## Calculated formation energy, volume per atom and density of crystals that contain arsenic

Below are the formation energy, volume per atom and density of 8 crystals that contain arsenic. They were calculated with LDA. The program was VASP. The column for mean atomic mass needs no calculation. It is taken from the chemical formula. LDA tends to underestimate volumes slightly. The densities it gives are thus slightly high.

| crystal | formation energy (eV/atom) | volume per atom (Å³) | density (g/cm³) | mean atomic mass (u) |
|---|---|---|---|---|
| AsPTe3 (P2/m) | 0.06 | 25.670 | 6.3 | 98 |
| Al3In3Sb2AsP3 (P31m) | -0.20 | 25.395 | 4.6 | 70 |
| In5Sb4As (P4/mmm) | 0.09 | 24.549 | 7.7 | 114 |
| MgZn2As2P4 (P-42m) | 0.05 | 20.317 | 3.9 | 48 |
| ZrAs2 (Pnma) | -0.94 | 18.340 | 7.3 | 80 |
| Cs2Zn2B2As3PO16 (P1) | -2.10 | 14.373 | 4.1 | 36 |
| GaB2AsN2 (P3m1) | -0.38 | 10.128 | 5.3 | 32 |
| B6AsP2N3 (P31m) | -0.30 | 8.835 | 3.8 | 20 |

No crystal in the table has a density above that of In5Sb4As, which is 7.7 g/cm³. None has a density below that of B6AsP2N3, which is 3.8 g/cm³. Crystals with a higher mean atomic mass mostly have a higher density as well. Compare MgZn2As2P4 with GaB2AsN2. The mean atomic mass is higher for MgZn2As2P4 (48 u against 32 u). The density is lower for MgZn2As2P4 (3.9 g/cm³ against 5.3 g/cm³). This runs against the tendency. MgZn2As2P4 has heavier atoms than GaB2AsN2. One might expect it to be denser. Yet its volume per atom is 20.317 Å³, while that of GaB2AsN2 is 10.128 Å³. Because density is mean atomic mass over volume per atom, the extra room makes MgZn2As2P4 less dense. The mean density is 4.5 g/cm³ for the 5 crystals that contain phosphorus. It is 6.8 g/cm³ for all other crystals.